### Electron affinity, minimum direct gap and ionisation energy in films with (0001) faces

For 7 films with (0001) faces, electron affinity, minimum direct gap and ionisation energy were calculated with PBEsol, using GPAW. The table gives the results. Geometries were taken from LDA relaxations done before these calculations.

| crystal | crystal structure | film | electron affinity (eV) | minimum direct gap (eV) | ionisation energy (eV) |
|---|---|---|---|---|---|
| GeO2(0001) | P3_221 | 5.6 Å | 5.6 | 2.30 | 7.77 |
| Si3N4(0001) | – | 7 Å, N at the surface | 3.8 | 1.84 | 5.56 |
| Si15P2N18(0001) | – | 7 Å, P at the surface | 4.3 | 1.63 | 5.62 |
| Si15Sb2N18(0001) | – | 7 Å, Sb at the surface | 3.6 | 1.51 | 5.07 |
| Si15As2N18(0001) | – | 7 Å, As at the surface | 3.9 | 1.25 | 5.17 |
| SiSn(0001) | R-3m | 20.6 Å, H-capped | 4.0 | 0.53 | 4.49 |
| Bi(0001) | R-3m | 3.8 Å | 4.2 | 0.48 | 4.71 |

Sorting by minimum direct gap brings out a trend. A larger minimum direct gap generally means a higher ionisation energy. Against the trend, Si3N4(0001) has a larger minimum direct gap than Si15P2N18(0001), 1.84 eV against 1.63 eV, and an ionisation energy that is lower, 5.56 eV against 5.62 eV. Of all entries, GeO2(0001) shows the largest minimum direct gap (2.30 eV) and Bi(0001) the smallest (0.48 eV).